Table of gold-doped crystals with change in volume per atom and substitution energy

Below are 9 gold-doped crystals. Their change in volume per atom and substitution energy were calculated with MACE-MPA-0. The program was MACE 0.3.16.

\begin{tabular}{lrrrr}
\hline
crystal & crystal structure & defect & change in volume (\%) & substitution energy (eV) \\
\hline
Pt2Si & P31m & Au-doped, cell of 27 atoms & 0.51 & 0.8 \\
Mg3ZnO4 & C2/m & Au-doped, cell of 32 atoms & 2.79 & 4.6 \\
Zn2CdSeS2 & P3m1 & Au-doped, cell of 24 atoms & 1.42 & 1.9 \\
HgPt3 & Cu3Au type & Au-doped, cell of 32 atoms & -0.58 & 0.0 \\
CdAs2 & I4\_122 & Au-doped, cell of 24 atoms & -1.07 & 0.5 \\
BaPd2 & cubic Laves & Au-doped, cell of 24 atoms & 0.20 & -0.2 \\
Mg2SnS4 & Pnma & Au-doped, cell of 28 atoms & 0.41 & 3.7 \\
Mo & bcc & Au-doped, cell of 32 atoms & 0.42 & 1.3 \\
MnFeNi5Pt & Immm & Au-doped, cell of 32 atoms & 0.58 & 1.1 \\
\hline
\end{tabular}

Au-doped Mg3ZnO4 has the largest change in volume per atom, with 2.79 %. Au-doped CdAs2 has the smallest, with -1.07 %. As a rule, a higher substitution energy goes with a larger change in volume per atom in this table. The tendency does not hold for Au-doped Mg2SnS4 and Au-doped MnFeNi5Pt. The substitution energy of Au-doped Mg2SnS4 is 3.7 eV, that of Au-doped MnFeNi5Pt is 1.1 eV. The change in volume per atom of Au-doped Mg2SnS4 is 0.41 %, that of Au-doped MnFeNi5Pt is 0.58 %, so it is smaller for Au-doped Mg2SnS4. All defects here carry no charge. The atoms that are added or removed are exchanged with the pure elements.